The table lists the mean nearest-neighbour distance, work function and density of states near the Fermi level of 15 films with (100) faces that contain tungsten, calculated with PBE in CP2K.

```
crystal,crystal structure,film,mean nearest-neighbour distance (Å),work function (eV),DOS within 0.2 eV of the Fermi level (states/eV per atom)
Nb2ReW3(100),–,"10 Å, Re at the surface",2.6728,4.173,1.24
NbW(100),–,"10 Å, Nb at the surface",2.7139,3.775,1.22
TaNb2W3(100),–,"10 Å, Ta at the surface",2.7091,3.967,1.21
NiW2(100),I4/mmm,8.0 Å,2.5791,4.043,0.92
WMoSi2As2(100),–,"8 Å, As at the surface",2.6254,4.839,0.73
RuWO4(100),–,"10 Å, O at the surface",1.9181,5.647,0.57
WSiGe(100),C2/m,16.0 Å,2.6339,4.477,0.55
Ti2WSi3Ge3(100),–,"8 Å, Ge at the surface",2.5860,4.815,0.52
WMoSi4(100),–,"8 Å, Si at the surface",2.5440,4.533,0.52
Nb3W3S2O10(100),–,"11 Å, S at the surface",2.0333,4.950,0.50
WSi2(100),I4/mmm,4.8 Å,2.4897,4.947,0.49
NbWO4(100),–,"11 Å, O at the surface",1.9632,4.742,0.48
Ti2WSi6(100),–,"8 Å, Si at the surface",2.5121,4.267,0.47
Ta3W3S2O10(100),–,"10 Å, S at the surface",2.0453,4.601,0.45
Ta3W3Se2O10(100),–,"10 Å, Se at the surface",2.0663,4.309,0.45
```

In most cases, a crystal with a larger work function has a smaller mean nearest-neighbour distance. WMoSi2As2(100) has a larger work function than Ta3W3Se2O10(100) (4.839 eV against 4.309 eV). Its mean nearest-neighbour distance, at 2.6254 Å, is nevertheless larger than the 2.0663 Å of Ta3W3Se2O10(100). Averaged over the 5 crystals that contain oxygen, the work function is 4.850 eV, against 4.384 eV for the rest.